Computed distance to the site's neighbours, change in volume per atom and density of states near the Fermi level for a set of point defects in crystals that contain silicon

The table below collects the distance to the site's neighbours, change in volume per atom and density of states near the Fermi level of 19 point defects in crystals that contain silicon, all of which were calculated with PBEsol in VASP.

| crystal | crystal structure | defect | mean distance to neighbours (Å) | change in volume (%) | DOS within 0.4 eV of the Fermi level (states/eV per atom) |
|---|---|---|---|---|---|
| Zr2Si | I4/mcm | Sc-doped, cell of 24 atoms | 3.193 | 0.094 | 0.626 |
| ZrCo2Si2 | I4/mmm | 25% Fe | 2.212 | 0.543 | 0.613 |
| Ti3PtSi4 | Pm | 6.25% Al | 2.660 | 0.531 | 0.593 |
| Hf3Ti4TaSi8 | Pm | 6.25% Al | 2.641 | 0.756 | 0.395 |
| Ta5Si3 | I4/mcm | As-doped, cell of 32 atoms | 2.609 | 0.350 | 0.387 |
| Ni4Si3Ge | Pmm2 | 16.7% As | 2.538 | 2.260 | 0.373 |
| NiPdSi2 | Pmm2 | 12.5% C | 2.555 | -2.008 | 0.315 |
| Ti3VSi8 | C222 | Ta-doped, cell of 24 atoms | 2.679 | 0.486 | 0.309 |
| TaSiC2 | P3m1 | 12.5% As | 2.355 | 6.225 | 0.297 |
| Pd2Si | P-62m | 16.7% Al | 2.510 | 0.765 | 0.296 |
| TiSi2 | Cmcm | 25% Ge | 2.800 | 3.119 | 0.295 |
| ZrHfSi2 | Amm2 | Ga-doped, cell of 24 atoms | 2.714 | 0.653 | 0.294 |
| NiSi | Pnma | 12.5% Ge | 2.462 | 1.440 | 0.278 |
| SiAs2 | Pa-3 | Te-doped, cell of 24 atoms | 2.668 | 2.350 | 0.229 |
| Pt2MoSi3 | Pmc2_1 | 25% Pd | 2.451 | -0.379 | 0.214 |
| Si2C | P-3m1 | Sn-doped, cell of 24 atoms | 2.936 | 18.109 | 0.188 |
| Si3Ge5Sn3C | P3m1 | Sb-doped, cell of 36 atoms | 2.671 | 1.734 | 0.178 |
| Si2Ge3Sn2C | Pm | 25% Sb | 2.320 | 0.649 | 0.141 |
| Si7Ge4C3 | Imm2 | 7.14% Ga | 2.125 | 0.561 | 0.125 |

The largest distance to the site's neighbours in the table is found for Sc-doped Zr2Si, namely 3.193 Å, and the smallest for Si7Ge4C3 with 7.14% Ga, namely 2.125 Å. The distance to the site's neighbours offers little guidance as to the density of states near the Fermi level here, since the two show no clear connection across the table. Although the distance to the site's neighbours of Ti3PtSi4 with 6.25% Al (2.660 Å) is almost identical to that of Sb-doped Si3Ge5Sn3C (2.671 Å), the two differ markedly in density of states near the Fermi level, with 0.593 states/eV per atom against 0.178 states/eV per atom.